# Calculated values: estimated Vickers hardness and mean nearest-neighbour distance of crystals of space group P-4m2 that contain phosphorus

This table gives calculated estimated Vickers hardness and mean nearest-neighbour distance for 12 crystals of space group P-4m2 that contain phosphorus. The calculations used GFN1-xTB and were run in tblite 0.8.0.

| crystal | estimated Vickers hardness (GPa) | mean nearest-neighbour distance (Å) |
|---|---|---|
| AlIn5P6 | 4 | 2.5334 |
| GaInAsP | 4 | 2.4897 |
| Al4AsP3 | 5 | 2.3956 |
| Al3AsP2 | 5 | 2.3945 |
| AlGaIn2P4 | 5 | 2.4466 |
| In3AsP2 | 3 | 2.5905 |
| AlB3P4 | 12 | 2.0665 |
| AlIn3P4 | 4 | 2.5093 |
| B2AsP | 20 | 2.0038 |
| AlInP2 | 4 | 2.4389 |
| B2PN | 29 | 1.7476 |
| Al4As3P | 5 | 2.4008 |

In most cases, a crystal with a higher estimated Vickers hardness than another has the smaller mean nearest-neighbour distance of the two. Against this tendency, the mean nearest-neighbour distance of AlGaIn2P4 is larger than that of AlInP2, 2.4466 Å as opposed to 2.4389 Å, even though AlGaIn2P4 has the higher estimated Vickers hardness of the two (5 GPa as opposed to 4 GPa).